This table collects calculated surface energy and mean nearest-neighbour distance for 11 films that contain tantalum, obtained with PBEsol as implemented in the unnamed plane-wave code.

| crystal | crystal structure | film | surface energy (J/m²) | mean nearest-neighbour distance (Å) |
|---|---|---|---|---|
| Ta8Pd(100) | I4/mmm | 14.4 Å | 3.4 | 2.7794 |
| Ta2V3CN4(110) | I4/mmm | 8.4 Å | 1.3 | 2.0318 |
| TaNb2N3(11-20) | P-6m2 | 4.4 Å | 3.3 | 2.0895 |
| Ta2AlC(10-10) | P6_3/mmc | 8.0 Å | 3.2 | 2.2752 |
| Ta2WMoN4(010) | Cm | 7.6 Å | 1.4 | 1.9878 |
| TaTeS(001) | I-4m2 | 5.2 Å | 0.5 | 2.5114 |
| ZrHfTa2NbC5(010) | Imm2 | 4.5 Å | 2.0 | 2.1793 |
| TaNbAsP(010) | Imm2 | 10.2 Å | 2.8 | 2.5112 |
| TaAgS3(110) | Cmcm | 9.7 Å | 0.9 | 2.4270 |
| TaSi3C4(11-20) | P3m1 | 4.7 Å | 2.4 | 1.8487 |
| ZrTa(010) | Cmmm | 11.9 Å | 1.8 | 2.8536 |

For surface energy, the extremes are Ta8Pd(100) with 3.4 J/m² and TaTeS(001) with 0.5 J/m². Sorting the entries by mean nearest-neighbour distance gives no recognizable pattern in the surface energy. For TaTeS(001) and TaNbAsP(010), the mean nearest-neighbour distance is nearly identical (2.5114 Å, 2.5112 Å), while the surface energy is 0.5 J/m² and 2.8 J/m² respectively.